Films with (001) faces and their calculated electron affinity and ionisation energy

The table below lists the electron affinity and ionisation energy of 6 films with (001) faces, all of which were calculated with r2SCAN+D3(BJ) in VASP. The structures used here were not relaxed in the present calculations but had previously been relaxed with PBE.

```
crystal	crystal structure	film	electron affinity (eV)	ionisation energy (eV)
Ag2Te(001)	P2_1/c	15.5 Å	4.268	4.3
KNa2F3(001)	–	8 Å, Na at the surface	1.400	7.0
KF(001)	–	8 Å, K at the surface	0.377	6.3
TeO2(001)	P2_12_12_1	17.6 Å	3.897	7.2
LaBi(001)	rock salt	6.7 Å	3.688	3.9
CdSnO3(001)	Pnma	11.1 Å	5.818	6.9
```

Sorting the crystals by ionisation energy does not bring their electron affinity into any recognizable order. Within the table, CdSnO3(001) has the largest electron affinity, at 5.818 eV, while KF(001) has the smallest, at 0.377 eV. A close match in ionisation energy between KNa2F3(001) and CdSnO3(001), 7.0 eV compared with 6.9 eV, does not carry over to the electron affinity, which is 1.400 eV for the former and 5.818 eV for the latter.